## Crystals that contain silicon: calculated elastic constant C13, transverse speed of sound and elastic constant C12

In a series of VASP calculations with HSE06, the elastic constant C13, transverse speed of sound and elastic constant C12 were determined for 14 crystals that contain silicon, and the table summarizes the outcome.

| crystal | structure | C13 (GPa) | transverse speed of sound (km/s) | C12 (GPa) |
|---|---|---|---|---|
| ZrSiO4 | I4_1/amd | 155.9 | 4.81 | 66.3 |
| SiGeSn2O8 | I-4m2 | 153.0 | 3.85 | 88.0 |
| ZrHfSiGeO8 | I-4m2 | 152.9 | 4.08 | 77.9 |
| MgSiP2 | I-42d | 67.2 | 4.08 | 55.7 |
| CdSiP2 | I-42d | 66.9 | 3.32 | 59.5 |
| ZrSiS4 | I4_1/amd | 62.6 | 3.68 | 30.6 |
| CdSiAs2 | I-42d | 55.4 | 2.67 | 50.3 |
| MgSiAs2 | I-42d | 54.9 | 3.01 | 46.8 |
| Ga2CdSiAs4 | I-42m | 52.0 | 2.85 | 50.0 |
| Ga2SiS | I-42d | 51.9 | 3.24 | 57.5 |
| ZrSiSe4 | I4_1/amd | 50.2 | 2.68 | 25.4 |
| In2CdSiAs4 | I-42m | 46.9 | 2.48 | 43.2 |
| Ga2SiSe | I-42d | 43.5 | 2.93 | 45.5 |
| CdSiSb2 | I-42d | 40.5 | 2.28 | 38.5 |

The calculated transverse speed of sound reaches its largest value for ZrSiO4, namely 4.81 km/s, and its smallest for CdSiSb2, namely 2.28 km/s. As a rule, though not without exceptions, the crystals with a higher elastic constant C13 are also those with a higher transverse speed of sound. One pair that departs from this trend is CdSiAs2 and Ga2SiS. Although the elastic constant C13 of CdSiAs2 is higher (55.4 GPa compared with 51.9 GPa), its transverse speed of sound of 2.67 km/s is lower than the 3.24 km/s found for Ga2SiS. Splitting the table into the 3 crystals that contain oxygen and the rest, we obtain mean transverse speed of sound values of 4.25 km/s and 3.02 km/s, respectively.

It should be kept in mind that such calculations cannot tell whether each of these crystals can be made, and several are known only on paper.